## Band gaps for a set of crystals that contain caesium

Using Quantum ESPRESSO with HSE06, we calculated the band gaps of 10 crystals that contain caesium. The results are tabulated here. Geometry relaxation had been carried out with PBEsol before these calculations. Unlike the other columns, the mean atomic mass comes from the formula alone.

```
crystal                    mean atomic mass (u)  band gap (eV)
Cs2PdF6 (Fm-3m)                              54            4.4
CsHgBr3 (P6_3/mmc)                          115            2.6
CsI3 (Pnma)                                 128            2.6
Cs2NiF6 (Fm-3m)                              49            4.0
CsRb3Cl4 (Pm-3m)                             66            6.0
CsCaF3 (cubic perovskite)                    46            9.2
CsMgF3 (cubic perovskite)                    43            9.0
Cs2ScAgCl6 (Fm-3m)                           63            4.9
Cs2SI3Br3 (R3m)                             102            1.7
Cs2PtF6 (Fm-3m)                              64            4.9
```

Across the set, band gap spans 1.7 eV (Cs2SI3Br3) to 9.2 eV (CsCaF3). Where the mean atomic mass is higher, the band gap is usually smaller. An exception is CsRb3Cl4, whose mean atomic mass of 66 u exceeds that of Cs2NiF6 (49 u), yet whose band gap (6.0 eV) is larger than that of Cs2NiF6 (4.0 eV).